Calculation record: density of states near the Fermi level, work function and mean nearest-neighbour distance of films that contain silicon

The following table holds the density of states near the Fermi level, work function and mean nearest-neighbour distance of 9 films that contain silicon. The values come from calculations in the unnamed plane-wave code with r2SCAN.

```
crystal          crystal structure                     film  DOS within 0.2 eV of the Fermi level (states/eV per atom)  work function (eV)  mean nearest-neighbour distance (Å)
ThOsSi3(100)                  I4mm                    8.4 Å                                                       0.49                4.11                                2.499
Ni9Si16Ge2(311)                  –  15 Å, Ge at the surface                                                       0.18                4.76                                2.290
ThAu2Si2(100)               I4/mmm                    4.3 Å                                                       0.43                4.22                                2.613
NiSi2(311)                       –  15 Å, Si at the surface                                                       0.19                4.98                                2.291
TiSi(110)                     Pnma                    9.5 Å                                                       0.50                4.05                                2.446
Al2Ni9Si16(311)                  –  15 Å, Al at the surface                                                       0.30                4.79                                2.284
Ni9Si16Sn2(311)                  –  15 Å, Sn at the surface                                                       0.18                4.40                                2.292
PtSi(110)                     Pnma                    7.6 Å                                                       0.32                4.86                                2.357
BaPtSi3(100)                  I4mm                    4.4 Å                                                       0.51                3.41                                2.615
```

NiSi2(311) shows the largest work function in the table, 4.98 eV. The smallest work function, 3.41 eV, belongs to BaPtSi3(100). Crystals with a larger work function tend to have a smaller mean nearest-neighbour distance. Compared with TiSi(110), ThAu2Si2(100) has a larger work function (4.22 eV against 4.05 eV) but a mean nearest-neighbour distance that is larger (2.613 Å against 2.446 Å). This pair runs against the tendency. A further exception concerns NiSi2(311) and Al2Ni9Si16(311): NiSi2(311) has the larger work function (4.98 eV against 4.79 eV), yet its mean nearest-neighbour distance is larger (2.291 Å against 2.284 Å). Splitting the table gives 4 crystals that contain nickel, with a mean work function of 4.73 eV. The other crystals average 4.13 eV.